**Band gaps across crystals of space group Imm2 that contain oxygen**

For 9 crystals of space group Imm2 that contain oxygen I calculated the band gaps with HSE06@PBE, using GPAW 26.7.0. The results are in the table below. All structures come from an earlier relaxation with PBEsol. I took the mean atomic mass straight from the formula, not from the calculations.

```
crystal,mean atomic mass (u),band gap (eV)
CsRb5O6,54.69,3.514
BaCaGa4O8,41.74,4.902
NaLaZr2O6,44.03,5.690
Sr2Ca2Bi2O,98.48,1.494
Sn2Pb4Bi2O13,80.58,1.984
Sr2Ca2Sb2O,73.56,1.587
Sr2Ca2As2O,60.18,1.914
CaMg3CdO5,30.54,3.890
ZrSiO4,30.55,6.464
```

Of all entries, ZrSiO4 has the largest band gap, at 6.464 eV, and Sr2Ca2Bi2O has the smallest, at 1.494 eV. On the whole, mean atomic mass falls as band gap rises in this table, with some exceptions. One case against the trend: for NaLaZr2O6 the band gap is 5.690 eV and the mean atomic mass is 44.03 u, for CaMg3CdO5 the band gap is 3.890 eV and the mean atomic mass is 30.54 u. The larger band gap here comes with the higher mean atomic mass.